The table lists the distance to the site's neighbours, change in volume per atom and substitution energy of 10 silver-doped crystals, calculated with MACE-MPA-0 in MACE 0.3.16.

<table>
<tr><th>crystal</th><th>crystal structure</th><th>defect</th><th>mean distance to neighbours (Å)</th><th>change in volume (%)</th><th>substitution energy (eV)</th></tr>
<tr><td>CoNi3Si8</td><td>Pm-3m</td><td>Ag-doped, cell of 24 atoms</td><td>2.547</td><td>4.2</td><td>3.53</td></tr>
<tr><td>MgS</td><td>P6_3mc</td><td>Ag-doped, cell of 32 atoms</td><td>2.562</td><td>1.3</td><td>3.24</td></tr>
<tr><td>HfTiSi2</td><td>Pmc2_1</td><td>Ag-doped, cell of 32 atoms</td><td>2.785</td><td>0.7</td><td>2.73</td></tr>
<tr><td>CuSn</td><td>NiAs type</td><td>Ag-doped, cell of 32 atoms</td><td>2.793</td><td>1.5</td><td>0.26</td></tr>
<tr><td>Mg2Zn3Te5</td><td>R3m</td><td>Ag-doped, cell of 30 atoms</td><td>2.819</td><td>1.8</td><td>0.86</td></tr>
<tr><td>TiPt</td><td>Pmma</td><td>Ag-doped, cell of 32 atoms</td><td>2.841</td><td>0.5</td><td>2.10</td></tr>
<tr><td>InPt3</td><td>Cu3Au type</td><td>Ag-doped, cell of 32 atoms</td><td>2.859</td><td>−0.6</td><td>1.77</td></tr>
<tr><td>AlPt3</td><td>P4/mbm</td><td>Ag-doped, cell of 32 atoms</td><td>2.864</td><td>0.3</td><td>0.76</td></tr>
<tr><td>LiMg2</td><td>P-3m1</td><td>Ag-doped, cell of 24 atoms</td><td>3.114</td><td>−2.1</td><td>−0.39</td></tr>
<tr><td>SrYPb6</td><td>Fm-3m</td><td>Ag-doped, cell of 32 atoms</td><td>3.433</td><td>−1.3</td><td>0.27</td></tr>
</table>

Of all entries, the change in volume per atom is largest for Ag-doped CoNi3Si8, at 4.2 %, and smallest for Ag-doped LiMg2, at −2.1 %. Crystals with a larger change in volume per atom tend to have a smaller distance to the site's neighbours. Ag-doped Mg2Zn3Te5 and Ag-doped MgS do not follow this: Ag-doped Mg2Zn3Te5 has the larger change in volume per atom (1.8 % against 1.3 %), but its distance to the site's neighbours is larger (2.819 Å against 2.562 Å).

The defects are neutral, and their energies are for atoms exchanged with the pure elements.